The table lists the gap between filled and empty levels and maximum atomic spin moment of 7 point defects in crystals that contain oxygen, calculated with AM05 in Quantum ESPRESSO. All calculations start from structures previously relaxed with r2SCAN.

```
crystal   crystal structure                            defect  gap between filled and empty levels (eV)  max. spin moment of an atom (μB)
YNbO4                  C2/c       Y vacancy, cell of 23 atoms                                       0.1                              0.52
BPO4                    I-4        Hg-doped, cell of 48 atoms                                       0.3                              0.19
InCuO2                 R-3m        Ni-doped, cell of 28 atoms                                       0.0                              0.88
ZrHf3O8               I-42m         V-doped, cell of 24 atoms                                       0.0                              0.73
Y2TaNbO8                 C2  H interstitial, cell of 25 atoms                                       0.1                              0.33
CaSnO3                  R-3        Bi-doped, cell of 40 atoms                                       0.1                              0.15
NaNO3                  R-3c        Hg-doped, cell of 40 atoms                                       0.2                              0.24
```

Ni-doped InCuO2 marks the upper end of the maximum atomic spin moment range with 0.88 μB, and Bi-doped CaSnO3 the lower end with 0.15 μB. Across the table, the maximum atomic spin moment largely falls as the gap between filled and empty levels rises. Hg-doped NaNO3 has a larger gap between filled and empty levels than Bi-doped CaSnO3, 0.2 eV against 0.1 eV, but a larger maximum atomic spin moment, 0.24 μB against 0.15 μB. This runs against the trend.